Calculated values (LDA, Quantum ESPRESSO) of the mean nearest-neighbour distance and band gap are tabulated for 15 films with (010) faces.

| crystal | crystal structure | film | mean nearest-neighbour distance (Å) | band gap (eV) |
|---|---|---|---|---|
| V2O5(010) | Pmmn | 5.8 Å | 1.691 | 1.06 |
| TiSiO4(010) | Cmmm | 12.5 Å | 1.792 | 1.04 |
| AlInCu2O4(010) | C2/m | 4.5 Å | 1.825 | 0.47 |
| ZrTiO4(010) | Pc | 9.8 Å | 1.881 | 3.62 |
| HfTiO4(010) | Pc | 9.8 Å | 1.883 | 3.65 |
| Ta2O5(010) | Cmmm | 12.9 Å | 1.918 | 0.90 |
| ZrHfO4(010) | Pc | 10.0 Å | 2.043 | 3.48 |
| Fe3CoNiPd(010) | Amm2 | 3.6 Å | 2.369 | 0.00 |
| Pd2Pt4Ge3(010) | Amm2 | 17.4 Å | 2.465 | 0.00 |
| ZnCd2Te2S(010) | Imm2 | 8.6 Å | 2.539 | 0.87 |
| RuReW2(010) | – | 9 Å, Ru at the surface | 2.605 | 0.00 |
| WMo4(010) | Fmmm | 8.8 Å | 2.634 | 0.00 |
| ZnAg3(010) | C2/m | 7.1 Å | 2.640 | 0.00 |
| TiAl2(010) | Cmmm | 6.0 Å | 2.689 | 0.00 |
| Pb2SeS(010) | C2/m | 10.5 Å | 2.844 | 0.00 |

A larger band gap tends to go with a smaller mean nearest-neighbour distance, though not in every case. An exception is ZrHfO4(010): its band gap is larger than that of AlInCu2O4(010) (3.48 eV against 0.47 eV), yet its mean nearest-neighbour distance is larger (2.043 Å against 1.825 Å). The 7 crystals that contain oxygen have a mean band gap of 2.03 eV, the others one of 0.11 eV.